Crystals of three elements: longitudinal speed of sound, elastic constant C44, density of states at the Fermi level and Poisson's ratio

For 6 crystals of three elements I calculated longitudinal speed of sound, elastic constant C44, density of states at the Fermi level and Poisson's ratio with PBE. The runs were done in the unnamed plane-wave code, and the results are in the table.

| crystal | structure | longitudinal speed of sound (km/s) | C44 (GPa) | DOS at the Fermi level (states/eV per atom) | Poisson's ratio |
|---|---|---|---|---|---|
| TiNbMo2 | Heusler | 5.410 | 29.45 | 1.20 | 0.4003 |
| RuPbO3 | cubic perovskite | 5.111 | 59.28 | 0.46 | 0.3331 |
| Pd2BiAs | P-6m2 | 3.460 | 23.52 | 0.45 | 0.4361 |
| BaRuO3 | cubic perovskite | 5.982 | 83.36 | 0.43 | 0.2666 |
| SrRuO3 | cubic perovskite | 6.580 | 67.52 | 0.39 | 0.2851 |
| CaRuO3 | cubic perovskite | 6.977 | 48.32 | 0.39 | 0.3219 |

There is an inverse tendency between longitudinal speed of sound and density of states at the Fermi level. Where the longitudinal speed of sound is higher, the density of states at the Fermi level is mostly lower. TiNbMo2 and Pd2BiAs do not fit the tendency. The longitudinal speed of sound of TiNbMo2 is higher (5.410 km/s against 3.460 km/s), while its density of states at the Fermi level is higher (1.20 states/eV per atom against 0.45 states/eV per atom).